# Table of heat capacity at 300 K, Debye temperature, entropy at 298 K and Grüneisen parameter for elemental crystals

Each of the 10 elemental crystals in the table has its heat capacity at 300 K, Debye temperature, entropy at 298 K and Grüneisen parameter listed, as calculated with PBE in Quantum ESPRESSO.

```
crystal  structure  isobaric heat capacity at 300 K (J/(K·mol of atoms))  elastic Debye temperature (K)  entropy at 298 K (J/(K·mol of atoms))  Grüneisen parameter at 300 K
Pb             fcc                                                  26.7                            104                                     64                           2.5
Nb             bcc                                                  25.2                            227                                     36                           1.7
Mg             hcp                                                  24.6                            384                                     32                           1.5
W              bcc                                                  24.2                            368                                     34                           1.7
Mo             bcc                                                  23.9                            456                                     30                           1.7
Cr             bcc                                                  22.8                            601                                     23                           1.6
Si        P6_3/mmc                                                  20.1                            626                                     20                           0.4
Si         diamond                                                  20.1                            631                                     20                           0.5
Be             hcp                                                  15.8                           1483                                      9                           1.2
C          diamond                                                   6.4                           2214                                      2                           0.8
```

The entropy at 298 K and the Debye temperature tend to move in opposite directions: a higher entropy at 298 K usually comes with a lower Debye temperature.